A survey of crystals of four elements by calculated bulk modulus, formation energy and minimum optical phonon frequency

For 9 crystals of four elements, the bulk modulus, formation energy and minimum optical phonon frequency listed here were calculated with PBEsol, using VASP.

| crystal | structure | bulk modulus (GPa) | formation energy (eV/atom) | min. optical phonon at Γ (cm⁻¹) |
|---|---|---|---|---|
| ScAlAsP | Pmn2_1 | 67 | −0.71 | 32 |
| SrLi2PbH6 | P4/mmm | 49 | −0.22 | −192 |
| CsKCdSe2 | P-4m2 | 26 | −0.63 | 53 |
| CsSr2AsI2 | P-6m2 | 23 | −1.47 | 40 |
| Li4CuAuSb2 | R3m | 60 | −0.49 | 41 |
| BiSbTe2S | Pm | 28 | −0.18 | 37 |
| RbHSO4 | P2_1/c | 15 | −1.67 | 31 |
| Ga4InAs2P3 | Cm | 74 | −0.32 | 54 |
| Y2ScAlN4 | R-3m | 192 | −1.67 | 104 |

Judging from this table, the minimum optical phonon frequency says little about the formation energy. In the table of phonon frequencies, negative entries stand for imaginary frequencies, and an imaginary frequency indicates that the structure is not stable in this form. Not all of these crystals are necessarily makeable, and calculations of this kind do not settle the question. Some exist only on paper.